**Mean nearest-neighbour distance, work function, surface energy and band gap across films that contain sodium**

Values for mean nearest-neighbour distance, work function, surface energy and band gap of 9 films that contain sodium come from PBE calculations run in GPAW.

| crystal | crystal structure | film | mean nearest-neighbour distance (Å) | work function (eV) | surface energy (J/m²) | band gap (eV) |
|---|---|---|---|---|---|---|
| NaCoO2(11-20) | R-3m | 7.3 Å | 2.000 | 3.3 | 1.58 | 0.00 |
| NaNbS2(10-10) | P6_3/mmc | 8.9 Å | 2.546 | 4.0 | 1.17 | 0.00 |
| NaMo3Se3(0001) | P6_3/m | 6.8 Å | 2.626 | 4.2 | 0.88 | 0.00 |
| NaCrSe2(11-20) | R-3m | 5.7 Å | 2.589 | 4.1 | 0.65 | 0.00 |
| NaCdAu2Ge2(100) | Imm2 | 8.6 Å | 2.707 | 3.9 | 0.58 | 0.00 |
| NaSn2As2(11-20) | R-3m | 4.1 Å | 2.662 | 4.2 | 0.46 | 0.00 |
| NaBi(110) | P4/mmm | 12.2 Å | 3.373 | 3.5 | 0.30 | 0.00 |
| Na4PdPtAs4(100) | C2/m | 20.4 Å | 2.727 | 2.3 | 0.24 | 0.00 |
| KNaAu2(110) | P4/mmm | 10.7 Å | 3.071 | 2.8 | 0.22 | 0.00 |

Where the surface energy is higher, the mean nearest-neighbour distance is mostly smaller. One exception is NaMo3Se3(0001). Its surface energy is higher than that of NaCrSe2(11-20) (0.88 J/m² vs 0.65 J/m²), but its mean nearest-neighbour distance is larger (2.626 Å vs 2.589 Å). The highest surface energy belongs to NaCoO2(11-20) (1.58 J/m²) and the lowest to KNaAu2(110) (0.22 J/m²).